### Calculated electron affinity, band gap and ionisation energy for films that contain scandium

The electron affinity, band gap and ionisation energy given here for 9 films that contain scandium were obtained by calculation, using PBE as implemented in SIESTA. The calculations use structures that had first been relaxed with PBEsol.

| crystal | crystal structure | film | electron affinity (eV) | band gap (eV) | ionisation energy (eV) |
|---|---|---|---|---|---|
| Sc2AlN3(100) | Cmc2_1 | 10.6 Å | 1.2 | 1.112 | 2.325 |
| ScGa2N3(110) | – | 10 Å, Sc at the surface | 1.3 | 1.434 | 2.742 |
| Sc3Ga2N5(110) | I4/mmm | 6.6 Å | 2.9 | 0.835 | 3.722 |
| Sc2GaN3(10-10) | P-3m1 | 8.1 Å | 3.2 | 0.798 | 3.981 |
| ScAlInN3(11-20) | P3m1 | 9.4 Å | 3.6 | 0.424 | 3.987 |
| ScGaN2(11-20) | P3m1 | 5.0 Å | 2.5 | 1.598 | 4.140 |
| MgScGaO4(11-20) | R3m | 4.9 Å | 2.2 | 3.158 | 5.382 |
| Sc2GaInO6(10-10) | P-3m1 | 8.7 Å | 3.7 | 2.054 | 5.754 |
| ScGa2InO6(100) | – | 13 Å, Sc at the surface | 3.9 | 2.375 | 6.304 |

The electron affinity and the ionisation energy tend to go together in this table: a larger electron affinity usually comes with a higher ionisation energy. Sc2GaN3(10-10) and MgScGaO4(11-20) go against this tendency. The electron affinity of Sc2GaN3(10-10) (3.2 eV) is larger than that of MgScGaO4(11-20) (2.2 eV), yet its ionisation energy (3.981 eV) is lower than the ionisation energy of MgScGaO4(11-20) (5.382 eV). The 3 crystals that contain indium have a mean electron affinity of 3.7 eV, and the others one of 2.2 eV. The electron affinity ranges from 1.2 eV for Sc2AlN3(100) to 3.9 eV for ScGa2InO6(100).